**Band gaps of crystals of space group C222**

The table below lists the band gaps of 12 crystals of space group C222, calculated with rSCAN in VASP 6.6.1. Structural relaxation was done beforehand, with PBE. The mean atomic mass needs no calculation, since it follows from the formula alone.

```
crystal     band gap (eV)  mean atomic mass (u)
In8AgAu             0.000                   122
In8AuPd             0.000                   122
In8NiAu             0.000                   117
Sn2Te6C             0.000                   113
W2MoSi6             0.000                    70
Al6Sb4AsP           1.189                    63
Hf2GeO6             4.805                    58
HfTi2SnS8           0.459                    54
MgZn3Cd2O6          0.940                    45
Sn2CO6              2.026                    38
HfSi2O6             5.412                    37
Si2GeO6             5.060                    25
```

Of the crystals in the table, 5 contain oxygen. Their mean band gap is 3.649 eV, whereas that of the rest is 0.235 eV. There is a general tendency for the band gap to fall as the mean atomic mass rises: a higher mean atomic mass mostly goes with a smaller band gap. The trend does not hold everywhere. Compare Al6Sb4AsP and HfTi2SnS8, with a mean atomic mass of 63 u and 54 u respectively. Although Al6Sb4AsP has the higher mean atomic mass, its band gap of 1.189 eV is larger than the 0.459 eV found for HfTi2SnS8. Comparing Hf2GeO6 with MgZn3Cd2O6 gives another counter-example: the mean atomic mass of Hf2GeO6 is 58 u and that of MgZn3Cd2O6 is 45 u, so Hf2GeO6 has the higher mean atomic mass, but its band gap is larger, at 4.805 eV against 0.940 eV.